For this report, the density and volume per atom of 15 crystals that contain zirconium were calculated with PW91 using GPAW, and the results are collected in the following table. It should be said that the mean atomic mass does not come from the calculations but simply from the formula of each crystal.

| crystal | structure | density (g/cm³) | mean atomic mass (u) | volume per atom (Å³) |
|---|---|---|---|---|
| ZrNiF6 | Fm-3m | 3.36 | 33 | 16.28 |
| ZrB2 | P6/mmm | 6.09 | 38 | 10.25 |
| ZrO2 | P4_2/nmc | 5.98 | 41 | 11.41 |
| ZrVC2 | R-3m | 6.31 | 42 | 10.93 |
| Zr3HfO8 | P-4m2 | 7.06 | 48 | 11.37 |
| ZrC | NiAs type | 6.61 | 52 | 12.97 |
| ZrS2 | P4_2/nmc | 4.14 | 52 | 20.75 |
| Zr2CN | P-3m1 | 6.90 | 52 | 12.55 |
| ZrN | NiAs type | 7.26 | 53 | 12.04 |
| ZrN | rock salt | 7.26 | 53 | 12.03 |
| ZrSi | CsCl type | 5.43 | 60 | 18.23 |
| Zr3HfC4 | Pm-3m | 8.06 | 63 | 12.89 |
| Zr3TaC4 | Pm-3m | 8.38 | 63 | 12.46 |
| ZrNi2 | cubic Laves | 8.21 | 70 | 14.07 |
| ZrTaGe2 | Pmm2 | 9.48 | 104 | 18.28 |

- At 9.48 g/cm³, the density of ZrTaGe2 is the highest in the table, whereas ZrNiF6 has the lowest density, with 3.36 g/cm³.
- The mean atomic mass and the density appear to be linked, since a higher mean atomic mass generally comes with a higher density in this set.
- One exception can be seen when comparing ZrSi with Zr3HfO8. Although ZrSi has the higher mean atomic mass (60 u against 48 u), its density of 5.43 g/cm³ is lower than that of Zr3HfO8, which is 7.06 g/cm³.
- Although the atoms of ZrSi are heavier, it is the less dense of the two. This is because they take up more room, with a volume per atom of 18.23 Å³ compared with 11.37 Å³ for Zr3HfO8, and density is the mean atomic mass divided by the volume per atom.
- The crystals ZrS2 and ZrN (NiAs type) show that a similar mean atomic mass does not mean a similar density, since their mean atomic mass values are 52 u and 53 u but their density values are 4.14 g/cm³ and 7.26 g/cm³.

It is known that PW91 tends to overestimate volumes slightly, so the resulting densities are somewhat too low.